The table below collects the surface energy and density of states near the Fermi level of 9 films that contain zinc, all of which were calculated with PBE in FLEUR MaX-R8.1.

| crystal | crystal structure | film | surface energy (J/m²) | DOS within 0.2 eV of the Fermi level (states/eV per atom) |
|---|---|---|---|---|
| Mn2ZnAl(110) | P4/mmm | 7.7 Å | 1.76 | 0.87 |
| La2ZnAu(110) | P4/mmm | 5.4 Å | 0.81 | 1.42 |
| ZnPt(110) | P4/mmm | 10.2 Å | 1.55 | 0.35 |
| Ti2ZnSi(110) | Pmmm | 4.5 Å | 1.56 | 1.19 |
| LiZn(111) | Fd-3m | 3.6 Å | 0.56 | 0.50 |
| ZnNi(110) | P4/mmm | 7.7 Å | 1.61 | 0.48 |
| Zr2Zn(100) | I4/mmm | 8.2 Å | 1.66 | 1.19 |
| ZnPd3(0001) | P6_3/mmc | 9.0 Å | 1.21 | 1.04 |
| ZnCu(110) | CsCl type | 6.3 Å | 1.09 | 0.37 |

For the crystals considered here, knowing the surface energy says little about the density of states near the Fermi level, as no consistent relation between them can be seen.